**A table of Fermi velocity and mean nearest-neighbour distance for crystals with the half-Heusler structure that contain antimony**

Below are 9 crystals with the half-Heusler structure that contain antimony with their Fermi velocity and mean nearest-neighbour distance, calculated with PBEsol using Quantum ESPRESSO 7.5.

| crystal | mean Fermi velocity (×10⁵ m/s) | mean nearest-neighbour distance (Å) |
|---|---|---|
| ZnAgSb | 10.00 | 2.747 |
| CdAgSb | 9.18 | 2.835 |
| ZnNiSb | 8.59 | 2.532 |
| MnNiSb | 8.18 | 2.520 |
| MnPdSb | 7.84 | 2.651 |
| MnPtSb | 7.64 | 2.659 |
| MgAuSb | 7.02 | 2.793 |
| NbCoSb | 2.10 | 2.555 |
| TiFeSb | 1.88 | 2.543 |

Of all entries, CdAgSb has the largest mean nearest-neighbour distance (2.835 Å) and MnNiSb the smallest mean nearest-neighbour distance (2.520 Å). Sorting by Fermi velocity leaves the mean nearest-neighbour distance scattered without a visible pattern.